# Calculated band gaps of crystals of space group I4_1/amd

For 9 crystals of space group I4_1/amd, the table gives the band gaps. These are calculated values, obtained with PBEsol in GPAW 26.7.0. The crystal structures were relaxed beforehand with PBE. Note that the mean atomic mass comes from the formula alone, not from the calculations.

| crystal | band gap (eV) | mean atomic mass (u) |
|---|---|---|
| ZrTiO4 | 3.18 | 33.85 |
| NbW | 0.00 | 138.37 |
| YAsO4 | 3.64 | 37.97 |
| NbBO4 | 2.38 | 27.95 |
| In | 0.00 | 114.82 |
| HfTa | 0.00 | 179.72 |
| ZrSnO4 | 2.46 | 45.66 |
| SnSiO4 | 1.89 | 35.13 |
| Sn | 0.00 | 118.71 |

Averaged over the 5 crystals that contain oxygen, the band gap is 2.71 eV. For the rest of the table it is 0.00 eV. As a rule, the mean atomic mass is lower where the band gap is larger, with some exceptions. Compare YAsO4 and NbBO4. The band gap is larger for YAsO4 (3.64 eV against 2.38 eV), but the mean atomic mass of YAsO4 is higher (37.97 u against 27.95 u), contrary to the trend. ZrSnO4 and SnSiO4 also go against the tendency. The band gap of ZrSnO4 is larger (2.46 eV against 1.89 eV), but its mean atomic mass (45.66 u) is higher than that of SnSiO4 (35.13 u).